### Computed lattice parameter a and bulk modulus for crystals of space group P-42m

Listed below are the lattice parameter a and bulk modulus of 6 crystals of space group P-42m. All values were calculated with LDA in GPAW.

```
crystal     a (Å)  bulk modulus (GPa)
AlGaIn2Sb4  6.246                  51
In4SbAs2P   6.081                  59
Al4SbAs2P   5.703                  73
Ga4SbAs2P   5.689                  74
Si6SnPb     5.678                  76
AlGa2BP4    5.224                 106
```

The lattice parameter a is largest for AlGaIn2Sb4 (6.246 Å) and smallest for AlGa2BP4 (5.224 Å). Sorted by bulk modulus, the crystals appear in precisely the opposite order to that by lattice parameter a.